Entries: 14 crystals of the Cu3Au type that contain palladium. Columns: density, Fermi velocity and lattice parameter a, as calculated with PBE in GPAW. The mean atomic mass follows directly from the formula and is not a calculated value.

| crystal | density (g/cm³) | mean Fermi velocity (×10⁵ m/s) | a (Å) | mean atomic mass (u) |
|---|---|---|---|---|
| Au3Pd | 16.6 | 8.04 | 4.12 | 174 |
| AuPd3 | 13.4 | 2.87 | 4.00 | 129 |
| Pd3Pt | 13.9 | 2.63 | 3.94 | 129 |
| LaPd3 | 10.0 | 7.28 | 4.24 | 115 |
| Ag3Pd | 10.4 | 8.92 | 4.09 | 108 |
| Pd3Ge | 10.7 | 2.50 | 3.93 | 98 |
| GaPd3 | 10.7 | 3.14 | 3.92 | 97 |
| VPd3 | 10.4 | 2.22 | 3.90 | 93 |
| TiPd3 | 10.1 | 2.40 | 3.92 | 92 |
| ScPd3 | 9.4 | 3.73 | 4.01 | 91 |
| AlPd3 | 9.6 | 3.40 | 3.91 | 87 |
| MgPd3 | 9.1 | 3.17 | 3.97 | 86 |
| Fe3Pd | 8.7 | 3.03 | 3.74 | 68 |
| Mg3Pd | 4.0 | 9.88 | 4.20 | 45 |

Crystals with a larger lattice parameter a mostly have a higher Fermi velocity. The comparison between AuPd3 and AlPd3 breaks the pattern. The lattice parameter a is 4.00 Å for AuPd3 and 3.91 Å for AlPd3, but the Fermi velocity of AuPd3, 2.87 ×10⁵ m/s, is lower than the 3.40 ×10⁵ m/s found for AlPd3. The lattice parameter a ranges from 3.74 Å for Fe3Pd to 4.24 Å for LaPd3.